The table below has 9 point defects in crystals that contain hafnium in it. The columns are maximum atomic spin moment and gap between filled and empty levels. None of it is measured. It all comes from HSE06 runs in VASP. Structures first, then these numbers. The structures were relaxed with r2SCAN.

```
crystal    crystal structure                                      defect  max. spin moment of an atom (μB)  gap between filled and empty levels (eV)
HfSn3S8                 R-3m                  Bi-doped, cell of 48 atoms                             0.084                                      0.00
ZrHf3O8                P-42m                  In-doped, cell of 48 atoms                             0.041                                      0.00
HfSn3O8                 Cmmm  Sn vacancy (site 2 of 2), cell of 23 atoms                             0.435                                      0.06
Hf3Si3N8                  C2   N vacancy (site 3 of 4), cell of 27 atoms                             0.309                                      0.83
HfWO5                     C2   O vacancy (next to 2 W), cell of 27 atoms                             0.844                                      1.22
HfVO4                 Pmn2_1          V-on-Hf antisite, cell of 24 atoms                             1.684                                      1.30
HfTi2GeO8                 P3                                     4.17% N                             0.567                                      2.28
ZrHfO4                 P-4m2                Hf vacancy, cell of 23 atoms                             0.709                                      2.28
HfSiO4              I4_1/amd                   V-doped, cell of 48 atoms                             0.903                                      2.71
```

Put the maximum atomic spin moment next to the gap between filled and empty levels. Mostly, when one goes up, so does the other. Here's an exception. The maximum atomic spin moment of the O vacancy in HfWO5, 0.844 μB, is larger than the 0.567 μB of HfTi2GeO8 with 4.17% N. Even so, the gap between filled and empty levels of the O vacancy in HfWO5 is smaller: 1.22 eV, where HfTi2GeO8 with 4.17% N has 2.28 eV. The maximum atomic spin moment runs from 0.041 μB for In-doped ZrHf3O8 up to 1.684 μB for the V-on-Hf antisite in HfVO4.